**Band gaps of crystals that contain oxygen**

The table holds calculated band gaps of 10 crystals that contain oxygen. Method: LAK. Program: VASP 6.6.1. The crystal structures were relaxed beforehand with PBEsol, a different method. No calculation is needed for the mean atomic mass. The formula gives it.

| crystal | band gap (eV) | mean atomic mass (u) |
|---|---|---|
| InAuO (Cmme) | 0.0 | 109.26 |
| PrBrO (P4/nmm) | 0.8 | 78.94 |
| KLiBi2O6 (R3) | 0.5 | 56.00 |
| Sr2AlBiO6 (P4/mmm) | 0.0 | 50.72 |
| LiHf2AlO6 (Pmm2) | 2.9 | 48.69 |
| ZrTiGe2O6 (P4mm) | 2.0 | 38.03 |
| Y2ScAlO6 (P-6m2) | 3.7 | 34.57 |
| BaGaBH2O3 (P6_3/m) | 4.4 | 33.48 |
| NbVO5 (Cm) | 2.2 | 31.98 |
| Al3GaO6 (R-3) | 6.0 | 24.67 |

Where the mean atomic mass is higher, the band gap is mostly smaller. PrBrO does not follow this. Its mean atomic mass is higher than that of Sr2AlBiO6, 78.94 u against 50.72 u. Yet its band gap is larger: 0.8 eV against 0.0 eV.